The table below lists the density and Poisson's ratio of 19 crystals that contain silicon, as calculated with PBEsol in GPAW.

```json
[
  {"crystal": "ZnSiO3 (R32)", "density (g/cm³)": 5.3, "Poisson's ratio": 0.331},
  {"crystal": "Nb3Si (Pm-3n)", "density (g/cm³)": 7.9, "Poisson's ratio": 0.301},
  {"crystal": "ScTaSi2O8 (I-4m2)", "density (g/cm³)": 5.4, "Poisson's ratio": 0.296},
  {"crystal": "Ti3Nb3SiGe2 (P-62m)", "density (g/cm³)": 6.9, "Poisson's ratio": 0.284},
  {"crystal": "MgSiN2 (I-42d)", "density (g/cm³)": 3.1, "Poisson's ratio": 0.275},
  {"crystal": "Si2GeSnO8 (Pm)", "density (g/cm³)": 5.6, "Poisson's ratio": 0.260},
  {"crystal": "Si4Ge3C (P-43m)", "density (g/cm³)": 3.9, "Poisson's ratio": 0.240},
  {"crystal": "Si2Ge3Sn (P3m1)", "density (g/cm³)": 4.6, "Poisson's ratio": 0.239},
  {"crystal": "SiSn3C4 (P-43m)", "density (g/cm³)": 6.3, "Poisson's ratio": 0.230},
  {"crystal": "SiGe (P3m1)", "density (g/cm³)": 3.9, "Poisson's ratio": 0.223},
  {"crystal": "SiGe (Imm2)", "density (g/cm³)": 3.9, "Poisson's ratio": 0.222},
  {"crystal": "SiGe (wurtzite)", "density (g/cm³)": 3.9, "Poisson's ratio": 0.222},
  {"crystal": "Si5Ge2C3 (C2)", "density (g/cm³)": 3.8, "Poisson's ratio": 0.204},
  {"crystal": "CaSiGe (R3m)", "density (g/cm³)": 3.4, "Poisson's ratio": 0.204},
  {"crystal": "Si3GeC2 (Cc)", "density (g/cm³)": 3.8, "Poisson's ratio": 0.202},
  {"crystal": "TaSi2 (P6_222)", "density (g/cm³)": 9.1, "Poisson's ratio": 0.195},
  {"crystal": "NbSi2 (P6_222)", "density (g/cm³)": 5.7, "Poisson's ratio": 0.189},
  {"crystal": "Sr3Ga3SiGe2H3 (R3)", "density (g/cm³)": 4.8, "Poisson's ratio": 0.185},
  {"crystal": "NbWSi2Ge2 (Cmmm)", "density (g/cm³)": 9.0, "Poisson's ratio": 0.181}
]
```

Knowing the density of a crystal in this table does not allow a reliable estimate of its Poisson's ratio. The Poisson's ratio ranges from 0.181 for NbWSi2Ge2 to 0.331 for ZnSiO3. Averaged over the 3 crystals that contain oxygen, the Poisson's ratio is 0.296. For the remaining crystals the mean is 0.225.